# Electron affinity, ionisation energy and band gap of films with (100) faces

I ran HSEsol calculations in VASP 6.6.1 for 10 films with (100) faces, and the table gives the resulting electron affinity, ionisation energy and band gap. All structures had been relaxed with r2SCAN first, and the calculations here were done on those.

| crystal | crystal structure | film | electron affinity (eV) | ionisation energy (eV) | band gap (eV) |
|---|---|---|---|---|---|
| HfTiO4(100) | I-4m2 | 7.8 Å | 3.39 | 7.96 | 4.6 |
| Sr2TiSnO6(100) | I4/m | 11.2 Å | 3.26 | 7.44 | 4.2 |
| SrBiIO2(100) | Cmcm | 8.8 Å | 4.39 | 6.29 | 1.9 |
| Cd5TeSe2S2(100) | I-4m2 | 6.5 Å | 3.89 | 5.88 | 2.0 |
| Ag2HgSiTe4(100) | I-42m | 9.4 Å | 4.82 | 5.69 | 0.9 |
| AlIn2As3(100) | I-4m2 | 10.5 Å | 4.06 | 5.42 | 1.4 |
| Al4InSb4P(100) | I-4 | 19.2 Å | 4.27 | 5.34 | 1.1 |
| GaIn2SbAs2(100) | Imm2 | 8.6 Å | 3.74 | 5.31 | 1.6 |
| Sc2GeTe4(100) | I-4m2 | 8.7 Å | 3.96 | 5.11 | 1.1 |
| LaZnSbO(100) | P4/nmm | 8.4 Å | 2.19 | 3.37 | 1.2 |

HfTiO4(100) had the highest ionisation energy in the table (7.96 eV), and LaZnSbO(100) had the lowest ionisation energy (3.37 eV). There was a general tendency for a larger band gap to go with a higher ionisation energy. This did not hold for GaIn2SbAs2(100) compared with Ag2HgSiTe4(100). With a larger band gap of 1.6 eV against 0.9 eV, GaIn2SbAs2(100) still had a lower ionisation energy, 5.31 eV against 5.69 eV.